### Comparing crystals of space group P-3m1 by effective hole masses

Here the calculated effective hole masses are shown for 8 crystals of space group P-3m1. The values come from GLLB-SC calculations carried out in GPAW 26.7.0. The crystal structures used here were relaxed beforehand with PBE+D3(BJ). The mean atomic mass is taken from the formula of each crystal and does not come from the calculations.

<table>
<tr><th>crystal</th><th>mean atomic mass (u)</th><th>hole mass (mₑ)</th></tr>
<tr><td>PbBi4Te7</td><td>161</td><td>0.1</td></tr>
<tr><td>W2TeSe3</td><td>122</td><td>1.4</td></tr>
<tr><td>WSeS</td><td>98</td><td>0.8</td></tr>
<tr><td>Mo2TeSe3</td><td>93</td><td>1.0</td></tr>
<tr><td>Zr3HfSe8</td><td>90</td><td>0.4</td></tr>
<tr><td>In2SeS</td><td>85</td><td>0.3</td></tr>
<tr><td>Pt2SnS6</td><td>78</td><td>1.1</td></tr>
<tr><td>Ga4SeS3</td><td>57</td><td>0.4</td></tr>
</table>

The largest effective hole mass in the table belongs to W2TeSe3 (1.4 mₑ), and the smallest to PbBi4Te7 (0.1 mₑ). There is no clear connection here between the effective hole mass and the mean atomic mass.